Here I collect 12 crystals that contain oxygen together with their formation energy and net spin moment per atom. All values come from my own PBEsol calculations in the unnamed plane-wave code.

```
crystal            formation energy (eV/atom)  net moment per atom (μB)
MgCd2CoO4 (Cm)                         −1.268                     0.000
SrMnTeO (Cmcm)                         −1.286                     0.926
LaFe3O6 (P3m1)                         −1.394                     1.464
Mn2O3 (R-3c)                           −1.651                     0.800
NbVMn2O7 (Cm)                          −2.136                     0.909
Sr2CrMoO6 (Fm-3m)                      −2.572                     0.200
GdScCuO4 (Cmcm)                        −2.655                     0.999
LiEuHfWO6 (F-43m)                      −2.697                     0.685
La2TiNiO6 (Fm-3m)                      −2.854                     0.200
La2AlFeO6 (Fm-3m)                      −2.889                     0.100
TiTaO4 (I4_1md)                        −2.934                     0.133
DyNbO4 (P2/c)                          −3.169                     0.833
```

If there is a connection between formation energy and net spin moment per atom in these crystals, the table does not show it clearly. Splitting the table into the 3 crystals that contain manganese and the rest, I find mean values of formation energy of −1.691 eV/atom and −2.492 eV/atom. I find the highest formation energy for MgCd2CoO4, at −1.268 eV/atom, and the lowest for DyNbO4, at −3.169 eV/atom. The formation energy hardly separates MgCd2CoO4 from SrMnTeO, at −1.268 eV/atom and −1.286 eV/atom, while the net spin moment per atom does, at 0.000 μB and 0.926 μB.